# Debye temperature, density of states near the Fermi level and longitudinal speed of sound in crystals that contain antimony

This table covers 13 crystals that contain antimony. Its columns give the Debye temperature, density of states near the Fermi level and longitudinal speed of sound. The numbers come from PBE calculations run in VASP.

```
crystal                elastic Debye temperature (K)  DOS within 0.2 eV of the Fermi level (states/eV per atom)  longitudinal speed of sound (km/s)
TiNiSb (half-Heusler)                          361.6                                                       1.13                                5.30
MoSb (WC type)                                 348.2                                                       0.50                                5.14
AlBSb2 (R3m)                                   327.5                                                       0.05                                4.88
Al3SbPN (P3m1)                                 321.9                                                       0.29                                5.37
Ta3Sb (Pm-3n)                                  297.8                                                       0.37                                4.49
ScSb (rock salt)                               288.1                                                       0.18                                4.58
Ga2SbAs (P-4m2)                                275.4                                                       0.40                                4.26
GaAlSb2 (Cm)                                   262.0                                                       0.40                                4.27
YSb (rock salt)                                259.2                                                       0.14                                4.26
Ir2Sb (antifluorite)                           258.0                                                       0.34                                4.33
SnSb (rock salt)                               209.2                                                       0.47                                3.57
In2SbAs (P-4m2)                                207.7                                                       0.42                                3.63
GaIn2Sb2N (P3m1)                               206.5                                                       0.21                                3.61
```

Now compare the longitudinal speed of sound with the Debye temperature. Crystals with a higher longitudinal speed of sound mostly have a higher Debye temperature as well. This is a tendency, not a strict rule. The trend has exceptions, and Ir2Sb and Ga2SbAs are one example. Ir2Sb has a higher longitudinal speed of sound than Ga2SbAs (4.33 km/s versus 4.26 km/s). Still, the Debye temperature of Ir2Sb is lower (258.0 K versus 275.4 K). Al3SbPN and MoSb give a further exception. Look first at the longitudinal speed of sound. Al3SbPN has 5.37 km/s, and MoSb has 5.14 km/s. Now look at the Debye temperature. Al3SbPN has 321.9 K, and MoSb has 348.2 K. So the Debye temperature of Al3SbPN is lower, even though its longitudinal speed of sound is higher. The Debye temperature is highest for TiNiSb. Its value is 361.6 K. The Debye temperature is lowest for GaIn2Sb2N. Its value is 206.5 K.